This table lists the distance to the site's neighbours and maximum gap near the Fermi level of 10 point defects in crystals that contain silicon. All values were calculated with PBE in the unnamed code.

| crystal | crystal structure | defect | mean distance to neighbours (Å) | max. gap near the Fermi level (eV) |
|---|---|---|---|---|
| RuSi | P2_13 | Fe-doped, cell of 64 atoms | 2.67 | 0.202 |
| SiGe | P1 | P-doped, cell of 48 atoms | 2.38 | 0.473 |
| Si | diamond | 3.12% P | 2.35 | 0.592 |
| HfSi5C6 | Pm | N-doped, cell of 24 atoms | 1.96 | 0.991 |
| ZnSiN2 | Pna2_1 | Bi-doped, cell of 32 atoms | 2.19 | 1.214 |
| SiGe5AsP5 | – | 6.67% S, sheet | 2.35 | 1.283 |
| SiC | P6_3mc | 6.25% N | 1.93 | 1.438 |
| Si3GeO8 | C2/m | 12.5% F | 1.99 | 1.798 |
| Mg2SiO4 | spinel | Cu-doped, cell of 56 atoms | 2.12 | 3.133 |
| HfSiO4 | I4_1/amd | N-doped, cell of 36 atoms | 1.72 | 3.841 |

The distance to the site's neighbours ranges from 1.72 Å for N-doped HfSiO4 to 2.67 Å for Fe-doped RuSi. The maximum gap near the Fermi level and the distance to the site's neighbours mostly move in opposite directions: a larger maximum gap near the Fermi level usually comes with a smaller distance to the site's neighbours.

SiGe5AsP5 with 6.67% S and N-doped HfSi5C6 are an example where the tendency fails: the maximum gap near the Fermi level of SiGe5AsP5 with 6.67% S is larger (1.283 eV against 0.991 eV), and still its distance to the site's neighbours, 2.35 Å, is larger than the 1.96 Å found for N-doped HfSi5C6. Likewise, the maximum gap near the Fermi level of Cu-doped Mg2SiO4 (3.133 eV) is larger than the maximum gap near the Fermi level of SiC with 6.25% N (1.438 eV), whereas the distance to the site's neighbours of Cu-doped Mg2SiO4 (2.12 Å) is larger than that of SiC with 6.25% N (1.93 Å). The 3 crystals that contain oxygen have a mean distance to the site's neighbours of 1.94 Å. The others have a mean of 2.26 Å.